A table of crystals that contain sulfur with their volume per atom and density

We start from a table of 10 crystals that contain sulfur. The columns give the volume per atom and density, which were obtained from SevenNet-l3i5 calculations run in SevenNet 0.13.0. The mean atomic mass is not a result of the calculations. It follows directly from the chemical formula.

```
crystal        structure  volume per atom (Å³)  mean atomic mass (u)  density (g/cm³)
Pb2SeS            P4/mmm                28.570                 131.4              7.6
TlBiSeS             C2/m                29.161                 131.1              7.5
Sn4Se3S             Imma                27.070                  93.0              5.7
Y4As2S3            P-6m2                25.734                  66.8              4.3
AlAgS2             I-42d                21.721                  49.7              3.8
MnSO4               Cmcm                12.684                  25.2              3.3
Mg2TeS                Cm                28.352                  52.1              3.0
Rb2S        antifluorite                40.520                  67.7              2.8
Li2SO4            P2_1/c                12.332                  15.7              2.1
Na4Mg2SeS3          Amm2                26.153                  31.6              2.0
```

Now compare mean atomic mass with volume per atom. On the whole, the crystals with a higher mean atomic mass are also the ones whose volume per atom is larger. Compare Pb2SeS and Rb2S. Pb2SeS has the higher mean atomic mass, 131.4 u against 67.7 u. But its volume per atom, 28.570 Å³, is smaller than the 40.520 Å³ of Rb2S.